The table lists the volume per atom and density of 10 crystals of space group P-3m1 that contain sulfur, calculated with LDA in SIESTA.

```
crystal     volume per atom (Å³)  density (g/cm³)
Nb2CS2                     15.20              5.7
HfSn2S6                    21.45              5.2
NbSeS                      19.69              5.7
Ba3SeS2                    32.17              4.8
Sc2SeS2                    25.66              3.0
HfSnS4                     21.28              5.5
In2S3                      21.68              5.0
Sn3SeS2                    24.48              5.6
PtSn2S6                    19.84              5.8
Ba3CaRu2S9                 22.18              4.7
```

The volume per atom ranges from 15.20 Å³ for Nb2CS2 to 32.17 Å³ for Ba3SeS2. There is a tendency for the volume per atom to be smaller when the density is higher. Sn3SeS2 and HfSn2S6 run counter to this tendency. The density of Sn3SeS2 (5.6 g/cm³) exceeds that of HfSn2S6 (5.2 g/cm³), whereas the volume per atom of Sn3SeS2 (24.48 Å³) is larger than that of HfSn2S6 (21.45 Å³). Density is mean atomic mass over volume per atom. For Sn3SeS2 the volume per atom is larger than for HfSn2S6, but the mean atomic mass of 83.2 u against 67.6 u is higher by more, so Sn3SeS2 is denser. The 4 crystals that contain selenium have a mean volume per atom of 25.50 Å³, the others a mean of 20.27 Å³. Similar densities do not guarantee similar volumes per atom: Nb2CS2 has 5.7 g/cm³ and 15.20 Å³, Sn3SeS2 has 5.6 g/cm³ and 24.48 Å³.

Measured volumes are usually slightly larger than those from LDA, so the calculated densities are slightly high.